# On the minimum direct gaps of crystals that contain boron

The following table contains the minimum direct gaps of 9 crystals that contain boron. These values were obtained by calculation with r2SCAN, run in VASP. The crystal structures had been relaxed with PBEsol before these calculations were made. The mean atomic mass did not come from the calculations. It was obtained directly from the formula of each crystal.

\begin{tabular}{lrr}
\hline
crystal & mean atomic mass (u) & minimum direct gap (eV) \\
\hline
B6P (R-3m) & 14 & 2.736 \\
AlB2N3 (Cm) & 15 & 5.333 \\
AlBN2 (Pmn2\_1) & 16 & 5.093 \\
BPO4 (P3\_121) & 18 & 8.055 \\
Al4GaBN6 (P3m1) & 23 & 3.996 \\
Ga3B3AsN5 (Cm) & 32 & 0.895 \\
B3SbP2 (Imm2) & 36 & 0.940 \\
AlB2SbP2 (P3m1) & 39 & 0.741 \\
YIn2BN4 (I4/mmm) & 48 & 1.027 \\
\hline
\end{tabular}

The minimum direct gap ranged from 0.741 eV for AlB2SbP2 to 8.055 eV for BPO4. Crystals with a larger minimum direct gap tended to have a lower mean atomic mass.

Compared with B6P, BPO4 had a larger minimum direct gap, 8.055 eV against 2.736 eV, and yet a higher mean atomic mass, 18 u against 14 u, contrary to the tendency. Another such case was found for YIn2BN4 and Ga3B3AsN5. Of the two, YIn2BN4 had the larger minimum direct gap, at 1.027 eV compared with 0.895 eV for Ga3B3AsN5, but its mean atomic mass was higher, at 48 u against 32 u.